Crystals of space group R3c that contain oxygen compared by lattice parameter c and volume per atom

Using SevenNet 0.13.0 with SevenNet-0, we computed the lattice parameter c and volume per atom of 9 crystals of space group R3c that contain oxygen. The table summarizes the results.

```
crystal,c (Å),volume per atom (Å³)
MgSiO3,12.522,8.6
ZnSiO3,12.545,8.7
ZnGeO3,13.313,10.0
NaTaO3,13.754,12.2
TiFeO3,13.911,10.9
LiTaO3,13.937,10.9
ZnSnO3,14.229,11.7
CdSnO3,14.343,13.0
NbCuO3,14.488,11.5
```

Looking across the table, lattice parameter c and volume per atom mostly move together, a larger lattice parameter c usually meaning a larger volume per atom. Despite a lattice parameter c of 13.937 Å, larger than the 13.754 Å of NaTaO3, LiTaO3 has a volume per atom of 10.9 Å³, which is smaller than the 12.2 Å³ of NaTaO3.